## Notes on crystals that contain antimony: mean nearest-neighbour distance and density

Below are 7 crystals that contain antimony. For each, the mean nearest-neighbour distance and density were calculated with PBE+D3, using SIESTA.

| crystal | mean nearest-neighbour distance (Å) | density (g/cm³) |
|---|---|---|
| CaSb2O6 (P-31m) | 2.09 | 4.969 |
| GaInSb2 (P-4m2) | 2.75 | 5.402 |
| BiSbTe2Se (C2/m) | 3.03 | 6.826 |
| SbSeI (Pnma) | 2.86 | 5.562 |
| Al2GaSb2As5 (Cm) | 2.54 | 4.695 |
| InAlSb2 (R3m) | 2.73 | 4.895 |
| BiSbTe2Se (Cm) | 3.02 | 6.827 |

The mean nearest-neighbour distance spans a range from 2.09 Å for CaSb2O6 to 3.03 Å for BiSbTe2Se (C2/m). On the whole, the density is higher where the mean nearest-neighbour distance is larger. This is a tendency, not a law. Not every pair follows this. BiSbTe2Se (C2/m) has a mean nearest-neighbour distance of 3.03 Å, and BiSbTe2Se (Cm) one of 3.02 Å. The density of BiSbTe2Se (C2/m) is lower, however, at 6.826 g/cm³ compared with 6.827 g/cm³.